## Films that contain gold: work function and density of states near the Fermi level

Listed are 16 films that contain gold together with their work function and density of states near the Fermi level. The numbers come from calculations with r2SCAN, run in GPAW 26.7.0. Be aware that the structures were not relaxed with the same method. The relaxation was done earlier with PBE.

```json
[
  {"crystal": "Sc3Ag4Au2(001)", "crystal structure": "–", "film": "14 Å, Au at the surface", "work function (eV)": 4.832, "DOS within 0.2 eV of the Fermi level (states/eV per atom)": 0.686},
  {"crystal": "AgAu2Pt2(001)", "crystal structure": "–", "film": "7 Å, Pt at the surface", "work function (eV)": 5.188, "DOS within 0.2 eV of the Fermi level (states/eV per atom)": 0.598},
  {"crystal": "CoAuSi2(100)", "crystal structure": "Pmn2_1", "film": "7.0 Å", "work function (eV)": 4.858, "DOS within 0.2 eV of the Fermi level (states/eV per atom)": 0.533},
  {"crystal": "LaAu2Si2(100)", "crystal structure": "I4/mmm", "film": "8.8 Å", "work function (eV)": 4.027, "DOS within 0.2 eV of the Fermi level (states/eV per atom)": 0.504},
  {"crystal": "AuSn(10-10)", "crystal structure": "NiAs type", "film": "11.5 Å", "work function (eV)": 4.447, "DOS within 0.2 eV of the Fermi level (states/eV per atom)": 0.502},
  {"crystal": "Co2CuAuSi4(010)", "crystal structure": "–", "film": "12 Å, Au at the surface", "work function (eV)": 4.221, "DOS within 0.2 eV of the Fermi level (states/eV per atom)": 0.482},
  {"crystal": "YAuSn(10-10)", "crystal structure": "–", "film": "8 Å, Sn at the surface", "work function (eV)": 4.565, "DOS within 0.2 eV of the Fermi level (states/eV per atom)": 0.437},
  {"crystal": "AlGaAu(111)", "crystal structure": "–", "film": "7 Å, Al at the surface", "work function (eV)": 4.302, "DOS within 0.2 eV of the Fermi level (states/eV per atom)": 0.401},
  {"crystal": "GaInAu(111)", "crystal structure": "–", "film": "7 Å, In at the surface", "work function (eV)": 3.955, "DOS within 0.2 eV of the Fermi level (states/eV per atom)": 0.399},
  {"crystal": "Au2Pd(001)", "crystal structure": "I4/mmm", "film": "17.8 Å", "work function (eV)": 5.169, "DOS within 0.2 eV of the Fermi level (states/eV per atom)": 0.397},
  {"crystal": "Ga2Au(111)", "crystal structure": "–", "film": "7 Å, Ga at the surface", "work function (eV)": 4.213, "DOS within 0.2 eV of the Fermi level (states/eV per atom)": 0.396},
  {"crystal": "Al2CuAgAu(001)", "crystal structure": "–", "film": "9 Å, Au at the surface", "work function (eV)": 4.540, "DOS within 0.2 eV of the Fermi level (states/eV per atom)": 0.301},
  {"crystal": "AgAu2(0001)", "crystal structure": "–", "film": "7 Å, Au at the surface", "work function (eV)": 4.917, "DOS within 0.2 eV of the Fermi level (states/eV per atom)": 0.285},
  {"crystal": "CuAu2(0001)", "crystal structure": "P-3m1", "film": "20.1 Å", "work function (eV)": 4.829, "DOS within 0.2 eV of the Fermi level (states/eV per atom)": 0.271},
  {"crystal": "AgAu4(001)", "crystal structure": "–", "film": "7 Å, Au at the surface", "work function (eV)": 4.960, "DOS within 0.2 eV of the Fermi level (states/eV per atom)": 0.248},
  {"crystal": "ZnAu(110)", "crystal structure": "CsCl type", "film": "9.0 Å", "work function (eV)": 4.734, "DOS within 0.2 eV of the Fermi level (states/eV per atom)": 0.236}
]
```

At 5.188 eV, AgAu2Pt2(001) tops the table in work function, while GaInAu(111) sits at the bottom with 3.955 eV. Within this table, the density of states near the Fermi level and the work function look unrelated. A similar density of states near the Fermi level does not guarantee a similar work function. Compare GaInAu(111) (0.399 states/eV per atom, 3.955 eV) with Au2Pd(001) (0.397 states/eV per atom, 5.169 eV).